### Selected tellurium-doped crystals: calculated change in volume per atom and distance to the site's neighbours

For each of 9 tellurium-doped crystals, the table gives the change in volume per atom and distance to the site's neighbours as calculated with PBEsol in the unnamed plane-wave code.

| crystal | crystal structure | defect | change in volume (%) | mean distance to neighbours (Å) |
|---|---|---|---|---|
| BiFeO3 | R3c | Te-doped, cell of 40 atoms | 3.536 | 2.14 |
| ZnS | P6_3mc | Te-doped, cell of 32 atoms | 2.565 | 2.53 |
| GaCuSe2 | I-42d | Te-doped, cell of 40 atoms | 1.133 | 2.55 |
| Al4Ga2P3N3 | P3m1 | Te-doped, cell of 48 atoms | 1.846 | 2.56 |
| ZnGeAs2 | I-42d | Te-doped, cell of 32 atoms | 2.637 | 2.67 |
| Al2Ga4SbAs5 | Pm | Te-doped, cell of 48 atoms | 0.824 | 2.69 |
| Li3Bi | Fm-3m | Te-doped, cell of 32 atoms | 0.441 | 2.89 |
| In3Sb2As | Imm2 | Te-doped, +2.25% biaxial strain in the (001) plane, cell of 30 atoms | 0.740 | 2.94 |
| KCdSb | P4/nmm | Te-doped, cell of 24 atoms | 1.763 | 3.08 |

Of the crystals listed, Te-doped KCdSb has the largest distance to the site's neighbours (3.08 Å) and Te-doped BiFeO3 the smallest (2.14 Å). The table shows a broad inverse relation between change in volume per atom and distance to the site's neighbours: a larger change in volume per atom usually accompanies a smaller distance to the site's neighbours. Counter to this, Te-doped ZnGeAs2 combines a larger change in volume per atom than Te-doped GaCuSe2 (2.637 % against 1.133 %) with a larger distance to the site's neighbours (2.67 Å against 2.55 Å). Crystals that contain antimony (3 in the table) average 2.90 Å in distance to the site's neighbours, against 2.56 Å for the others.